## Fermi velocity, density and lattice parameter a of crystals with the fluorite structure

Calculated values of Fermi velocity, density and lattice parameter a are given below for 17 crystals with the fluorite structure. All were obtained with r2SCAN using GPAW.

| crystal | mean Fermi velocity (×10⁵ m/s) | density (g/cm³) | a (Å) |
|---|---|---|---|
| TiH2 | 1.977 | 3.9 | 4.4049 |
| HfH2 | 2.914 | 11.5 | 4.7096 |
| ZrH2 | 2.669 | 5.6 | 4.7932 |
| SbO2 | 3.883 | 7.1 | 5.2411 |
| NiRu2 | 3.706 | 10.1 | 5.5619 |
| CoGe2 | 6.327 | 7.7 | 5.6009 |
| CuRu2 | 3.596 | 10.0 | 5.6166 |
| NiPt2 | 3.377 | 15.8 | 5.7327 |
| MoSi2 | 4.548 | 5.1 | 5.8371 |
| ZnGa2 | 13.356 | 6.3 | 5.9959 |
| TiAl2 | 4.465 | 2.8 | 6.1967 |
| TaAl2 | 3.801 | 6.4 | 6.2439 |
| HfSi2 | 5.387 | 6.4 | 6.2501 |
| ScCl2 | 1.169 | 3.0 | 6.3529 |
| ZrBr2 | 1.385 | 5.5 | 6.7258 |
| ScBr2 | 1.152 | 4.3 | 6.7883 |
| GeSn2 | 9.997 | 6.2 | 6.9078 |

The values in the table give no indication of a clear link between the density and the Fermi velocity. Among the crystals listed, ZnGa2 has the highest Fermi velocity, at 13.356 ×10⁵ m/s, and ScBr2 the lowest, at 1.152 ×10⁵ m/s. Although ZnGa2 and TaAl2 have almost equal densities, 6.3 g/cm³ and 6.4 g/cm³, their Fermi velocities are clearly different, at 13.356 ×10⁵ m/s and 3.801 ×10⁵ m/s. A steady rise of the Fermi velocity is observed down the group in the series TiH2 1.977 ×10⁵ m/s, ZrH2 2.669 ×10⁵ m/s, HfH2 2.914 ×10⁵ m/s, in which only one element is changed.